Table of density and volume per atom for crystals of space group P6/mmm that contain tin

Each of the 14 crystals of space group P6/mmm that contain tin in the table was calculated with PBE in the unnamed plane-wave code, and the columns give the density and volume per atom that came out.

| crystal | density (g/cm³) | volume per atom (Å³) |
|---|---|---|
| CsSn2 | 4.5 | 45.64 |
| Sn5H | 3.6 | 45.16 |
| SnSe4 | 3.6 | 39.95 |
| GeSnTe3 | 4.9 | 39.18 |
| AlSn | 3.3 | 36.93 |
| Ge3Sn2 | 4.4 | 34.61 |
| Sn3Te2O | 5.5 | 31.59 |
| SnBi3O | 8.2 | 30.70 |
| SnTe | 6.7 | 30.58 |
| Sn2As2Se | 5.7 | 26.97 |
| AgSn2 | 7.7 | 24.88 |
| SnBiO2 | 6.9 | 21.66 |
| W3Sn2P | 11.1 | 20.48 |
| ZnSnN2 | 4.5 | 19.35 |

Crystals with a higher density tend to have a smaller volume per atom, though this is not a strict rule. An example that breaks the trend is SnBi3O, which has a higher density than ZnSnN2 (8.2 g/cm³ and 4.5 g/cm³) but a volume per atom that is larger (30.70 Å³ and 19.35 Å³). Although SnBi3O has the larger volume per atom, it is the denser of the two because its atoms are heavier on average: 152.3 u against 53.0 u for ZnSnN2.